The shear modulus, formation energy and maximum zone-centre phonon frequency without LO shift of 10 crystals of space group Pmn2_1 were calculated with PET-MAD-S 1.6 in UPET 0.3.1, and the results are collected in the following table.

| crystal | shear modulus (GPa) | formation energy (eV/atom) | max. phonon at Γ, no LO shift (cm⁻¹) |
|---|---|---|---|
| Zr2SiGe | 77.0 | -0.926 | 329.1 |
| ZrTiN | 109.8 | -1.395 | 573.8 |
| ZrIrSi2 | 61.2 | -0.783 | 401.1 |
| PdPtGe2 | 53.7 | -0.458 | 236.4 |
| CdPbTe2 | 11.8 | -0.445 | 125.4 |
| GeSn2C | 44.9 | 0.526 | 557.8 |
| HfPtSi2 | 59.7 | -0.641 | 373.4 |
| VWCN | 230.6 | -0.681 | 739.2 |
| YNbSi2 | 78.3 | -0.728 | 388.0 |
| ZnAlPd4 | 56.0 | -0.671 | 301.4 |

A higher formation energy is, for most entries, accompanied by a lower shear modulus. One exception concerns VWCN and Zr2SiGe. The formation energy is higher for VWCN (-0.681 eV/atom) than for Zr2SiGe (-0.926 eV/atom), whereas the shear modulus is higher for VWCN (230.6 GPa) than for Zr2SiGe (77.0 GPa).